### Crystals of space group Pmc2_1: formation energy, bulk modulus and shear modulus

The formation energy, bulk modulus and shear modulus of 16 crystals of space group Pmc2_1 were computed with SevenNet-0 in SevenNet 0.13.0. The table collects the results.

```
crystal     formation energy (eV/atom)  bulk modulus (GPa)  shear modulus (GPa)
YHfCoNi                         -0.329                 111                20.61
Pd2SiGe                         -0.506                 123                22.49
PtRuSiGe                        -0.556                 102                26.50
Ir4Si3Ge                        -0.624                 131                28.31
Ni3PtGe4                        -0.354                 133                30.85
NiPdSiGe                        -0.460                 151                31.95
Ni4Si3Ge                        -0.455                 156                36.79
Al2CoCu                         -0.397                 129                37.79
HfWSi2                          -0.503                 190                49.49
CoNi3Si2                        -0.554                 179                50.23
TiWSi2                          -0.552                 197                51.97
HfCo2MoSi2                      -0.749                 223                58.04
ZrHfSi2                         -0.890                 144                59.31
Co4Si3Ge                        -0.485                 176                62.53
ZrTiSi2                         -0.846                 144                66.01
WSiC2                            0.112                 213                72.00
```

Of all entries, WSiC2 has the highest formation energy (0.112 eV/atom). ZrHfSi2 has the lowest (-0.890 eV/atom). The shear modulus and the formation energy show no clear relation in this table. The mean formation energy is -0.314 eV/atom over the 3 crystals that contain tungsten and -0.554 eV/atom over the remaining ones.